For 19 films with (100) faces that contain aluminium, the surface energy and mean nearest-neighbour distance were computed with PBEsol. The program used was VASP 6.6.1. The table summarises the results.

| crystal | crystal structure | film | surface energy (J/m²) | mean nearest-neighbour distance (Å) |
|---|---|---|---|---|
| Al2Ga3Sb4As(100) | Imm2 | 4.3 Å | 0.5 | 2.56 |
| AlGaO3(100) | C2/m | 17.7 Å | 0.6 | 1.81 |
| AlGa2As2N(100) | Imm2 | 7.4 Å | 0.7 | 2.16 |
| AlGaInAs3(100) | Imm2 | 10.3 Å | 0.7 | 2.48 |
| NaAlSi(100) | P4/nmm | 8.2 Å | 0.7 | 2.69 |
| Al2InP3(100) | Imm2 | 4.0 Å | 0.7 | 2.33 |
| Al5Cd2(100) | I4/mmm | 5.9 Å | 0.8 | 2.76 |
| AlGa4P5(100) | I-4m2 | 7.7 Å | 0.9 | 2.33 |
| AlGa2P3(100) | Imm2 | 7.7 Å | 0.9 | 2.33 |
| Al5Ni(100) | C2/m | 13.3 Å | 0.9 | 2.57 |
| AlCuO2(100) | Pna2_1 | 10.4 Å | 1.0 | 1.77 |
| Al5Cu(100) | Cmmm | 5.9 Å | 1.2 | 2.70 |
| Al3Cu4(100) | C2/m | 12.7 Å | 1.5 | 2.50 |
| Al2Cu3(100) | C2/m | 3.5 Å | 1.6 | 2.50 |
| InAlN2(100) | Pna2_1 | 5.7 Å | 1.6 | 1.87 |
| ZrHfAl6(100) | I4mm | 9.9 Å | 1.9 | 2.81 |
| TiAl3(100) | I4/mmm | 5.7 Å | 2.0 | 2.70 |
| Sc2AlIn2N5(100) | C2/m | 18.3 Å | 2.6 | 2.14 |
| AlFe2B2(100) | Cmmm | 4.3 Å | 3.3 | 1.98 |

Among these crystals, the surface energy is highest for AlFe2B2(100) and lowest for Al2Ga3Sb4As(100), with values of 3.3 J/m² and 0.5 J/m² respectively. Knowing the surface energy of a crystal in this table does not allow a reliable guess at its mean nearest-neighbour distance. The 6 crystals that contain gallium have a mean surface energy of 0.7 J/m², while the others have a mean of 1.5 J/m².